**Computed bulk modulus and transverse speed of sound of selected crystals that contain indium**

For 9 crystals that contain indium, the bulk modulus and transverse speed of sound were calculated with MACE-MPA-0 using MACE, and the results are given below.

| crystal | structure | bulk modulus (GPa) | transverse speed of sound (km/s) |
|---|---|---|---|
| Ti3InO6 | R3 | 163.08 | 3.2 |
| LiInO2 | P-6m2 | 118.00 | 2.8 |
| MnInCo2 | Heusler | 142.99 | 2.7 |
| HfIn3N4 | Pm-3m | 160.29 | 2.7 |
| In2Ni3Sn | P-6m2 | 94.79 | 2.4 |
| In2CoNi | P4/mmm | 122.30 | 2.3 |
| LaInPd | P-62m | 64.84 | 1.8 |
| CaIn3 | Cu3Au type | 30.07 | 1.7 |
| GaInSe3 | R32 | 58.59 | 1.1 |

The transverse speed of sound and the bulk modulus tend to rise together: a higher transverse speed of sound usually goes with a higher bulk modulus. The tendency does not hold for LiInO2 and MnInCo2. Although the transverse speed of sound of LiInO2 is higher (2.8 km/s against 2.7 km/s), its bulk modulus is lower (118.00 GPa against 142.99 GPa). The highest bulk modulus belongs to Ti3InO6, at 163.08 GPa, while CaIn3 has the lowest, at 30.07 GPa.